Gallium-doped crystals compared by substitution energy and change in volume per atom

The following table brings together 11 gallium-doped crystals, with substitution energy and change in volume per atom for each, as calculated with PBEsol in the unnamed program.

```
crystal      crystal structure                                                               defect  substitution energy (eV)  change in volume (%)
Zn4BeTe2Se3               Imm2                                           Ga-doped, cell of 30 atoms                     1.249                   1.4
ThIr                      Cmcm                                           Ga-doped, cell of 24 atoms                     0.942                   1.1
BaIn2O4                 P2_1/m                                           Ga-doped, cell of 28 atoms                    -0.268                  -1.9
RhSn2                   I4/mcm                                           Ga-doped, cell of 24 atoms                     0.115                  -1.2
ScPd6Sb                 P4/mmm                                           Ga-doped, cell of 32 atoms                    -0.344                  -1.1
CdCu2GeSe4               I-42m                                           Ga-doped, cell of 32 atoms                    -0.672                  -0.2
Ba2In2O5                  Ima2                                           Ga-doped, cell of 36 atoms                    -0.386                  -1.9
Ti2SiGe                   P2/m  Ga-doped, +1.5% biaxial strain in the (001) plane, cell of 24 atoms                     0.005                  -0.2
WMoSi4                    Imma                                           Ga-doped, cell of 36 atoms                     0.630                   0.4
Hf5Si3                P6_3/mcm                                           Ga-doped, cell of 32 atoms                     0.761                   0.5
Mn2Ge                 P6_3/mmc                                           Ga-doped, cell of 36 atoms                     0.149                   0.3
```

In most cases, the crystals with the larger change in volume per atom are also the ones with the higher substitution energy. Not every crystal follows suit. Although Ga-doped CdCu2GeSe4 exceeds Ga-doped BaIn2O4 in change in volume per atom, with -0.2 % against -1.9 %, its substitution energy of -0.672 eV is lower than that of Ga-doped BaIn2O4, which is -0.268 eV. At one end of the range stands Ga-doped Zn4BeTe2Se3, whose substitution energy of 1.249 eV is the highest here. At the other end is Ga-doped CdCu2GeSe4, with -0.672 eV. All defects are taken as neutral, with energies given for atoms exchanged with the pure elements.